## Table: mean nearest-neighbour distance and surface energy of films that contain rhodium

The table lists mean nearest-neighbour distance and surface energy for 20 films that contain rhodium, calculated with PET-OMat-S in UPET.

```
crystal	crystal structure	film	mean nearest-neighbour distance (Å)	surface energy (J/m²)
RhTe2(100)	Pnnm	13.5 Å	2.612	0.7
CdRh2Sn(110)	Heusler	6.8 Å	2.738	1.0
Al4CoRh(11-20)	R-3m	4.1 Å	2.354	1.4
Rh3Si2(0001)	P-3m1	20.2 Å	2.413	1.7
PdRh(10-11)	R-3m	7.0 Å	2.656	1.8
FeRh(110)	CsCl type	8.4 Å	2.558	1.9
MnRh(110)	CsCl type	8.5 Å	2.570	1.9
Al4CoRh2Ru(110)	P4mm	4.2 Å	2.508	2.0
PtRh(10-10)	R-3m	5.5 Å	2.634	2.1
Al2RhRu(110)	P4/mmm	4.2 Å	2.545	2.1
RhB(10-10)	NiAs type	8.7 Å	2.078	2.2
NbRh(110)	P4/mmm	8.0 Å	2.745	2.3
Co3Rh(311)	Cu3Au type	4.3 Å	2.366	2.3
Co2Rh(11-20)	CdI2 type	6.5 Å	2.430	2.3
Rh5Ru(100)	C2/m	22.7 Å	2.662	2.4
RhRu2(001)	Cmcm	8.5 Å	2.589	2.5
RhMo(11-20)	WC type	5.5 Å	2.599	2.5
Co4Rh(110)	I4/m	11.9 Å	2.441	2.5
RhRu5(100)	C2/m	6.5 Å	2.627	2.6
RhIr3(010)	C2/m	6.8 Å	2.605	2.7
```

This table shows no consistent relation between the surface energy and the mean nearest-neighbour distance. The mean nearest-neighbour distance ranges from 2.078 Å for RhB(10-10) to 2.745 Å for NbRh(110).